# Density and mean nearest-neighbour distance of crystals of three elements

The table below holds 6 crystals of three elements. Its columns give the density and mean nearest-neighbour distance. The values come from calculations with PBE in GPAW. Note the difference in origin: the mean atomic mass is set by the formula, while the other values are calculated.

<table>
<tr><th>crystal</th><th>density (g/cm³)</th><th>mean atomic mass (u)</th><th>mean nearest-neighbour distance (Å)</th></tr>
<tr><td>Co3SnC (Pm-3m)</td><td>8.955</td><td>61.50</td><td>2.0840</td></tr>
<tr><td>Ta3Nb2C5 (C2/m)</td><td>11.660</td><td>78.87</td><td>2.2311</td></tr>
<tr><td>Zr4Co7Ge6 (Im-3m)</td><td>8.232</td><td>71.37</td><td>2.5221</td></tr>
<tr><td>Cu2HgI4 (I-42m)</td><td>5.613</td><td>119.33</td><td>2.6836</td></tr>
<tr><td>Li2MgGa (P6_3/mmc)</td><td>2.301</td><td>26.98</td><td>2.7070</td></tr>
<tr><td>Ga2BiSb (I-42d)</td><td>6.179</td><td>117.55</td><td>2.7196</td></tr>
</table>

The density and the mean nearest-neighbour distance tend to move in opposite directions. A higher density mostly comes with a smaller mean nearest-neighbour distance. Ta3Nb2C5 and Co3SnC do not fit the tendency. Ta3Nb2C5 has a higher density (11.660 g/cm³, against 8.955 g/cm³ for Co3SnC). Its mean nearest-neighbour distance is larger all the same (2.2311 Å, against 2.0840 Å). The density is highest for Ta3Nb2C5 (11.660 g/cm³). It is lowest for Li2MgGa (2.301 g/cm³).